Crystals of three elements: minimum optical phonon frequency and volume per atom

The minimum optical phonon frequency and volume per atom given here for 14 crystals of three elements are calculated values (rigid-ion Morse, LAMMPS 22 Jul 2025).

```
crystal            min. optical phonon at Γ (cm⁻¹)  volume per atom (Å³)
Ge2SnO6 (C2/c)                                 109                  13.7
ZrGeO4 (P4/mmm)                               -158                  10.1
ZrZnO3 (I4/mcm)                               -263                  12.9
MgGeO3 (R32)                                   188                   9.8
ZrSiO4 (Cmmm)                                 -266                  10.5
Sr6ZrO8 (Fm-3m)                                 77                  17.7
Sr2CaO3 (P-3m1)                                110                  15.8
Zr3GeO8 (Immm)                                 132                  12.0
Zn5NiO6 (P3m1)                                  56                  11.7
MgSiO3 (Imm2)                                 -108                   9.1
Li6MgO4 (P6_3mc)                               -95                   9.1
MgZnO2 (P-6m2)                                 221                  11.0
SiSn3O8 (P2)                                   146                  10.9
Sr3Al2O6 (I4/mmm)                               81                  13.1
```

In this set of crystals, the minimum optical phonon frequency does not follow the volume per atom in any clear way.

Imaginary phonon frequencies are listed as negative values. A structure with such a mode is not stable in the form given.